The table lists the Debye temperature and minimum optical phonon frequency of 10 crystals that contain sulfur, calculated with r2SCAN in VASP 6.6.1.

| crystal | structure | elastic Debye temperature (K) | min. optical phonon at Γ (cm⁻¹) |
|---|---|---|---|
| PbS | NiAs type | 217.13 | -73.7 |
| Sn3SeS2 | P-3m1 | 272.11 | -63.3 |
| AgSbS2 | R3m | 166.41 | 19.1 |
| Hg6TeS5 | P31m | 152.44 | 19.7 |
| Cd2SeS | P-4m2 | 197.49 | 47.0 |
| PtSnS4 | P2/m | 289.53 | 64.9 |
| PdSnS | Pca2_1 | 325.39 | 85.0 |
| MgS | wurtzite | 377.66 | 93.1 |
| NbS | NiAs type | 528.10 | 146.7 |
| FeS2 | Pnnm | 722.71 | 211.7 |

There is a tendency for the Debye temperature to be higher when the minimum optical phonon frequency is higher. The tendency does not hold for Hg6TeS5 and PbS. Although Hg6TeS5 has a higher minimum optical phonon frequency (19.7 cm⁻¹ against -73.7 cm⁻¹), its Debye temperature of 152.44 K is lower than the 217.13 K of PbS. The minimum optical phonon frequency ranges from -73.7 cm⁻¹ for PbS to 211.7 cm⁻¹ for FeS2.

A negative frequency in the table stands for an imaginary frequency. It means that the structure is not stable in this form.